Density of states near the Fermi level, mean nearest-neighbour distance and Fermi velocity for a set of crystals that contain arsenic

Calculations with TPSS in VASP 6.6.1 give the density of states near the Fermi level, mean nearest-neighbour distance and Fermi velocity for each of the 9 crystals that contain arsenic in the table.

```
crystal     structure  DOS within 0.2 eV of the Fermi level (states/eV per atom)  mean nearest-neighbour distance (Å)  mean Fermi velocity (×10⁵ m/s)
InIrAs   half-Heusler                                                        0.5                                 2.69                            6.07
NiAs        NiAs type                                                        0.5                                 2.43                            5.94
CaZrAs2          R-3m                                                        0.2                                 2.81                            5.92
TlAs2          P6/mmm                                                        0.4                                 2.98                            9.95
NbAs        NiAs type                                                        0.4                                 2.64                            2.98
RuSnAs2           R3m                                                        0.6                                 2.46                            4.64
PbAs          WC type                                                        0.6                                 3.28                            9.21
WAs            I4_1md                                                        0.6                                 2.55                            4.08
InAs             C2/m                                                        0.5                                 3.02                           10.18
```

- Of the crystals in the table, PbAs has the largest mean nearest-neighbour distance (3.28 Å) and NiAs has the smallest mean nearest-neighbour distance (2.43 Å).
- Crystals with a larger mean nearest-neighbour distance tend to have a higher Fermi velocity as well, though not without exception.
- Not every pair follows the tendency. NbAs has the larger mean nearest-neighbour distance (2.64 Å, compared with 2.43 Å for NiAs), yet its Fermi velocity is lower (2.98 ×10⁵ m/s, compared with 5.94 ×10⁵ m/s).